The table covers 11 crystals of four elements. Each row gives the formation energy, bulk modulus and Young's modulus as calculated with BLYP in SIESTA.

```
crystal              formation energy (eV/atom)  bulk modulus (GPa)  Young's modulus (GPa)
CsRbSiF6 (F-43m)                        -3.2480                18.5                  17.09
SrCa3Hg2Sn2 (P-4m2)                     -0.7029                32.8                  56.86
LaGa2BiO6 (R3)                          -2.0355               102.6                 138.05
Cs4HI2F (Cmmm)                          -1.7246                11.3                  11.39
ScCu2IN2 (I-4m2)                        -0.4030               101.0                  76.60
ScGa2BiO6 (R3)                          -2.0225               102.5                 118.98
CsRbGeF6 (F-43m)                        -2.8357                13.8                  11.88
Cu6PdRhN2 (P4/mmm)                       0.1487               149.7                 151.62
Sr3CaHg2Sn2 (P-4m2)                     -0.7263                32.4                  54.89
AlB2PN2 (P3m1)                          -0.7779               179.5                 257.81
Na2Li4HgPb (P4/mmm)                     -0.3223                23.4                  26.33
```

If you rank the rows by Young's modulus, the bulk modulus comes out in the same order with no exceptions. The bulk modulus ranges from 11.3 GPa for Cs4HI2F up to 179.5 GPa for AlB2PN2. Of these crystals, 3 contain nitrogen. Their mean bulk modulus is 143.4 GPa, while the others have a mean of 42.2 GPa.